Data brief: longitudinal speed of sound, band gap and shear modulus of crystals that contain strontium

For each of 12 crystals that contain strontium, the table gives the longitudinal speed of sound, band gap and shear modulus as calculated with PBEsol in the unnamed plane-wave code.

| crystal | structure | longitudinal speed of sound (km/s) | band gap (eV) | shear modulus (GPa) |
|---|---|---|---|---|
| Ba2SrCaLi4Bi4 | C2/m | 3.3 | 0.16 | 24.77 |
| SrTaNiAs2 | I-4m2 | 3.8 | 0.00 | 27.76 |
| SrCaAu4O8 | I-4 | 4.3 | 1.67 | 46.83 |
| Ba2Na3SrP3 | Amm2 | 4.5 | 1.00 | 25.86 |
| BaSrAgSbO6 | I-4 | 5.0 | 0.88 | 36.97 |
| SrCo2O3 | Cmmm | 5.5 | 0.00 | 45.62 |
| SrAlGaGe2O8 | P3 | 5.5 | 3.32 | 24.89 |
| Sr3LiAsO6 | R-3c | 6.0 | 3.05 | 59.57 |
| BaSrTa2O6 | P4/mmm | 6.1 | 0.00 | 92.37 |
| SrCaNb2O6 | Fm-3m | 7.4 | 0.00 | 77.66 |
| SrCaZr2O6 | Fm-3m | 7.7 | 3.30 | 91.05 |
| KSrNb2O6 | P4/mmm | 7.9 | 0.00 | 107.22 |

As a tendency, a higher shear modulus goes with a higher longitudinal speed of sound. SrCaAu4O8 and SrAlGaGe2O8 run against this: SrCaAu4O8 has the higher shear modulus (46.83 GPa against 24.89 GPa), yet its longitudinal speed of sound is lower, 4.3 km/s against 5.5 km/s.